**Densities of states near the Fermi level for crystals of space group P6_3/mmc**

This table holds densities of states near the Fermi level of 6 crystals of space group P6_3/mmc. None of it is measured. I calculated everything with rVV10 in VASP 6.6.1. All structures had been relaxed with r2SCAN first. The mean atomic mass is not computed. I derived it from the formula.

| crystal | mean atomic mass (u) | DOS within 0.2 eV of the Fermi level (states/eV per atom) |
|---|---|---|
| V2GeC | 46.6 | 0.651 |
| Cr2GeC | 47.2 | 0.973 |
| Ag | 107.9 | 0.278 |
| Ni2Ge | 63.3 | 0.610 |
| W2GeC | 113.1 | 0.474 |
| Nb2GeC | 67.6 | 0.364 |

Crystals with a higher density of states near the Fermi level mostly have a lower mean atomic mass. Cr2GeC and V2GeC go against this. Cr2GeC has the higher density of states near the Fermi level (0.973 states/eV per atom against 0.651 states/eV per atom), yet its mean atomic mass is higher: 47.2 u against 46.6 u.